Calculations with PET-OMAD-S+D3(BJ) in UPET 0.3.1 yield the mean nearest-neighbour distance and surface energy of 14 films that contain phosphorus, which the table collects.

```
crystal           crystal structure    film  mean nearest-neighbour distance (Å)  surface energy (J/m²)
AlGeP(11-20)                   P3m1   5.9 Å                                2.359                  1.304
Al3SbAsP(010)                    Cm   6.1 Å                                2.406                  1.042
AlGaInP3(11-20)                P3m1   8.0 Å                                2.354                  1.080
GaP(11-20)                 wurtzite   7.7 Å                                2.312                  1.100
BP(110)                 zinc blende  20.8 Å                                1.929                  2.709
Al3Ga2As3P2(100)               Imm2   6.0 Å                                2.367                  1.125
AlB2P3(11-20)                  P3m1   5.1 Å                                1.983                  1.553
Cd2PI(11-20)                   P3m1   8.7 Å                                2.551                  0.454
AlInP2(100)                  Pmn2_1   8.0 Å                                2.373                  1.011
Al5AsP4(100)                    I-4   4.4 Å                                2.307                  1.468
GaBPN(11-20)                    R3m   6.4 Å                                1.697                  1.840
Al2Ga3P5(11-20)                 R3m   3.9 Å                                2.287                  1.039
InP(10-10)                 wurtzite  10.8 Å                                2.493                  0.868
GaAlP2(11-20)                  P3m1  11.5 Å                                2.321                  1.164
```

Of the crystals in the table, BP(110) has the highest surface energy, 2.709 J/m², and Cd2PI(11-20) the lowest surface energy, 0.454 J/m². The mean nearest-neighbour distance and the surface energy mostly move in opposite directions: crystals with a larger mean nearest-neighbour distance usually show a lower surface energy.

The tendency does not hold for AlGeP(11-20) and Al2Ga3P5(11-20). Although AlGeP(11-20) has a larger mean nearest-neighbour distance (2.359 Å, compared with 2.287 Å), its surface energy is higher: 1.304 J/m² against 1.039 J/m². The mean surface energy is 2.034 J/m² for the 3 crystals that contain boron and 1.060 J/m² for the others.